### Computed volume per atom and density for crystals that contain copper

Calculations with PBE in the unnamed code give the volume per atom and density of 7 crystals that contain copper, collected in the table. The mean atomic mass requires no calculation, as the formula determines it.

```
crystal	volume per atom (Å³)	density (g/cm³)	mean atomic mass (u)
Mn3Cu (P-6m2)	11.22	8.45	57.1
AlCu6 (R-3)	12.29	7.88	58.3
Cu3Sn2 (P6/mmm)	20.80	6.83	85.6
Cu3N (ReO3 type)	13.99	6.07	51.2
CuI2 (fluorite)	30.74	5.71	105.8
CuInS2 (chalcopyrite)	21.84	4.61	60.6
Mn2AlCu3 (P6/mmm)	24.42	3.71	54.6
```

Among these crystals, the volume per atom of CuI2 is largest, at 30.74 Å³. That of Mn3Cu is smallest, at 11.22 Å³. A larger volume per atom mostly goes with a lower density. Cu3Sn2 departs from this trend: its volume per atom of 20.80 Å³ exceeds the 13.99 Å³ of Cu3N, yet its density of 6.83 g/cm³ is higher than the 6.07 g/cm³ of Cu3N. A larger volume per atom would lower the density of Cu3Sn2, but its atoms weigh 85.6 u on average, compared with 51.2 u for Cu3N. The heavier atoms make Cu3Sn2 the denser of the two.